### Calculated values of lattice parameter c and elastic constant C12: crystals of space group I-4

Listed here are 18 crystals of space group I-4 together with their lattice parameter c and elastic constant C12, as calculated in GPAW at the r2SCAN level. Unlike the other columns, the mean atomic mass is fixed by the formula and was not calculated. These calculations say nothing about whether every crystal listed can be made, and some of them exist only on paper.

| crystal | mean atomic mass (u) | c (Å) | C12 (GPa) |
|---|---|---|---|
| Be2GeSnP4 | 42 | 10.657 | 55 |
| In2CdS4 | 67 | 11.156 | 26 |
| GaAgHg2Te4 | 136 | 12.825 | 37 |
| ZnBeGeSnP4 | 49 | 10.928 | 56 |
| ZnAg2SiS4 | 55 | 10.198 | 61 |
| Al4SeC2S | 30 | 9.747 | 79 |
| In2CdSe4 | 94 | 11.638 | 23 |
| In4SeC2S | 74 | 10.752 | 66 |
| AlCuHg2Se4 | 101 | 11.561 | 52 |
| Li2ZnSiS4 | 29 | 10.026 | 29 |
| AlCdCuHgSe4 | 90 | 11.560 | 52 |
| In2CdTe4 | 122 | 12.542 | 19 |
| LiGaHg2Te4 | 124 | 12.827 | 29 |
| GaAuHg2Te4 | 147 | 12.724 | 39 |
| GaCuHg2Te4 | 131 | 12.429 | 39 |
| Be2SiGeP4 | 30 | 10.313 | 59 |
| ZnCu2SiS4 | 44 | 10.356 | 68 |
| Be2SiGeAs4 | 52 | 10.758 | 51 |

The highest elastic constant C12 here belongs to Al4SeC2S (79 GPa), and the lowest to In2CdTe4 (19 GPa). There is a broad tendency for the lattice parameter c to fall as the elastic constant C12 rises, with some exceptions.

The tendency does not hold for ZnBeGeSnP4 and Li2ZnSiS4. Although ZnBeGeSnP4 has a higher elastic constant C12 (56 GPa, against 29 GPa for Li2ZnSiS4), its lattice parameter c of 10.928 Å is larger than the 10.026 Å of Li2ZnSiS4. Splitting the table, the 4 crystals that contain cadmium give a mean elastic constant C12 of 30 GPa, while the others give 51 GPa. Moving one element down its group gives the series In2CdS4 26 GPa, In2CdSe4 23 GPa, In2CdTe4 19 GPa. The elastic constant C12 goes down at each step.